Fermi velocity and density of states near the Fermi level of crystals that contain manganese

We calculated the Fermi velocity and density of states near the Fermi level of 7 crystals that contain manganese with LDA, using Quantum ESPRESSO, and collected the results in the table below. Relaxation of the structures was done separately, with r2SCAN. The mean atomic mass is set by the formula alone, not by the calculations.

| crystal | structure | mean Fermi velocity (×10⁵ m/s) | DOS within 0.2 eV of the Fermi level (states/eV per atom) | mean atomic mass (u) |
|---|---|---|---|---|
| MnAl2 | P4/mmm | 3.2 | 0.7 | 36.30 |
| MnCo | CsCl type | 2.7 | 1.1 | 56.94 |
| MnGa2 | P4/mmm | 3.7 | 0.5 | 64.79 |
| MnIn2 | P4/mmm | 3.4 | 0.9 | 94.86 |
| MnCo2Pb | Heusler | 4.8 | 0.4 | 95.00 |
| MnCo2Sn | Heusler | 5.1 | 0.3 | 72.88 |
| VMn3 | Cu3Au type | 3.6 | 1.5 | 53.94 |

Crystals with a higher density of states near the Fermi level tend to have a lower Fermi velocity. VMn3 and MnAl2 are an exception. VMn3 has a higher density of states near the Fermi level than MnAl2 (1.5 states/eV per atom and 0.7 states/eV per atom), but a higher Fermi velocity (3.6 ×10⁵ m/s and 3.2 ×10⁵ m/s).

The mean Fermi velocity is 4.2 ×10⁵ m/s among the 3 crystals that contain cobalt and 3.5 ×10⁵ m/s among the others. The range of Fermi velocity runs from 2.7 ×10⁵ m/s for MnCo up to 5.1 ×10⁵ m/s for MnCo2Sn.